## Density and volume per atom for a set of crystals of two elements

The values of density and volume per atom in this table are calculated, not measured. They come from PBE runs in VASP 6.6.1 for 16 crystals of two elements. The mean atomic mass needs no calculation. The formula fixes it.

| crystal | structure | density (g/cm³) | volume per atom (Å³) | mean atomic mass (u) |
|---|---|---|---|---|
| Cd3N2 | I4/mmm | 6.7 | 18.1 | 73 |
| BeB | Pm | 2.1 | 7.7 | 10 |
| Dy2Ti | P6/mmm | 8.0 | 25.7 | 124 |
| MoH3 | ReO3 type | 3.7 | 11.0 | 25 |
| Zr4W | Pm-3m | 7.3 | 25.0 | 110 |
| Hf2H5 | P4mm | 10.3 | 8.3 | 52 |
| Cs3Nb | Cu3Au type | 3.6 | 56.2 | 123 |
| BP | R-3m | 2.7 | 12.7 | 21 |
| BeH2 | Amm2 | 0.7 | 9.0 | 4 |
| Cd4O3 | P-62m | 5.5 | 21.5 | 71 |
| NaH | rock salt | 1.4 | 14.1 | 12 |
| PtSn | NiAs type | 12.5 | 20.9 | 157 |
| CsBa3 | Fm-3m | 3.2 | 71.4 | 136 |
| MnHg | P4/mmm | 13.5 | 15.7 | 128 |
| BaP | P6/mmm | 3.3 | 42.9 | 84 |
| BiP | rock salt | 8.0 | 25.0 | 120 |

Of all entries, CsBa3 shows the largest volume per atom (71.4 Å³). The smallest volume per atom belongs to BeB (7.7 Å³). A larger volume per atom usually goes with a higher mean atomic mass here. This is a tendency, not a strict rule. Compare BaP with PtSn. The volume per atom of BaP is larger, at 42.9 Å³ versus 20.9 Å³. Its mean atomic mass, at 84 u versus 157 u, is lower all the same.